Here we summarize MACE-MPA-0+D3(BJ) calculations in MACE 0.3.16 of the longitudinal speed of sound, elastic constant C12 and elastic constant C44 for 9 crystals of space group R-3m that contain oxygen.

| crystal | longitudinal speed of sound (km/s) | C12 (GPa) | C44 (GPa) |
|---|---|---|---|
| AlGaCu2O4 | 6.6 | 84.64 | 33 |
| RbKSn2O3 | 3.4 | 20.58 | 12 |
| CaZn3O4 | 6.4 | 128.37 | 55 |
| Mg4Zn3O7 | 7.6 | 105.27 | 74 |
| Pb4BiSb3O14 | 4.9 | 90.77 | 62 |
| Cs2HgS2O6 | 3.0 | 58.91 | 8 |
| Cs2ZnS2O6 | 4.0 | 64.29 | 16 |
| LuAl2CNO | 7.4 | 129.32 | 122 |
| Cs2MgS2O6 | 4.3 | 46.49 | 19 |

On the whole, a higher elastic constant C44 goes with a higher longitudinal speed of sound, but not in every case. One exception is Pb4BiSb3O14, with an elastic constant C44 of 62 GPa and a longitudinal speed of sound of 4.9 km/s, compared with AlGaCu2O4, with an elastic constant C44 of 33 GPa and a longitudinal speed of sound of 6.6 km/s. Its elastic constant C44 is higher, but its longitudinal speed of sound is lower. The longitudinal speed of sound spans from 3.0 km/s for Cs2HgS2O6 to 7.6 km/s for Mg4Zn3O7. The mean longitudinal speed of sound is 3.8 km/s for the 3 crystals that contain sulfur and 6.0 km/s for all others.